## Calculated mean nearest-neighbour distance and electron affinity of films that contain oxygen

The table lists the mean nearest-neighbour distance and electron affinity of 15 films that contain oxygen, calculated with PBEsol in Quantum ESPRESSO 7.5.

```
crystal           crystal structure    film  mean nearest-neighbour distance (Å)  electron affinity (eV)
Hf2N2O(101)                  I4/mmm   7.4 Å                                 2.00                     2.4
LiNbO3(0001)                    R-3  14.2 Å                                 1.92                     2.8
Al2CO(11-20)                  P-6m2   3.5 Å                                 1.90                     3.3
SrAs2O6(11-20)                P-31m   4.9 Å                                 1.82                     3.4
Al2O3(11-20)                   R-3c   9.5 Å                                 1.83                     3.7
Ca2SnO4(100)                   Pbam   8.6 Å                                 2.13                     3.9
Mg4ZnO5(100)                   C2/m  17.2 Å                                 2.03                     4.0
Mg3Zn2O5(100)                  C2/m   4.3 Å                                 1.89                     4.1
NaVO3(001)                     C2/c   5.5 Å                                 1.80                     4.1
In2O3(0001)                    R-3c   4.8 Å                                 2.02                     4.4
GaInO3(0001)                    R-3  14.1 Å                                 1.99                     4.5
ScGa2InO6(10-10)              P-3m1  11.5 Å                                 1.96                     4.5
MgGeO3(001)                    Pnma   9.9 Å                                 1.90                     4.8
SnSiO4(010)                    Cmmm   6.4 Å                                 1.85                     5.9
GeSnO4(100)                    Cmmm   6.5 Å                                 1.89                     7.0
```

In the table, GeSnO4(100) has the largest electron affinity, at 7.0 eV, and Hf2N2O(101) has the smallest electron affinity, at 2.4 eV. The mean nearest-neighbour distance does not follow the electron affinity in any evident way in this table. Of the crystals in the table, 3 contain tin. Their mean electron affinity is 5.6 eV, against 3.8 eV for the remaining ones.